For 7 tungsten-doped crystals we calculated distance to the site's neighbours, change in volume per atom and gap between filled and empty levels with HSE06, using the unnamed plane-wave code, and collected the results in the table.

```
crystal   crystal structure                     defect  mean distance to neighbours (Å)  change in volume (%)  gap between filled and empty levels (eV)
ZrO2                 P2_1/c  W-doped, cell of 24 atoms                           2.1064                -1.211                                     2.253
BaMoO4               I4_1/a  W-doped, cell of 24 atoms                           1.7754                 0.180                                     5.787
MgMoO4                 C2/m  W-doped, cell of 24 atoms                           1.7702                 0.252                                     5.440
ZnS                wurtzite  W-doped, cell of 36 atoms                           2.3541                 0.457                                     0.947
ScV2AgO7                 C2  W-doped, cell of 33 atoms                           1.7885                 0.749                                     2.193
GaCuSe2               I-42d  W-doped, cell of 40 atoms                           2.4318                 1.785                                     0.000
SiC                  P6_3mc  W-doped, cell of 32 atoms                           2.0215                 2.554                                     0.782
```

There is a tendency for the gap between filled and empty levels to be smaller in crystals whose change in volume per atom is larger. W-doped BaMoO4 and W-doped ZrO2 go against this. The change in volume per atom is 0.180 % for W-doped BaMoO4 and -1.211 % for W-doped ZrO2, while the gap between filled and empty levels is 5.787 eV for W-doped BaMoO4 and 2.253 eV for W-doped ZrO2, so W-doped BaMoO4 has the larger gap between filled and empty levels despite its larger change in volume per atom. The 4 crystals that contain oxygen have a mean gap between filled and empty levels of 3.918 eV. The others average 0.576 eV. The largest gap between filled and empty levels in the table belongs to W-doped BaMoO4, at 5.787 eV. At the other end is W-doped GaCuSe2, with 0.000 eV.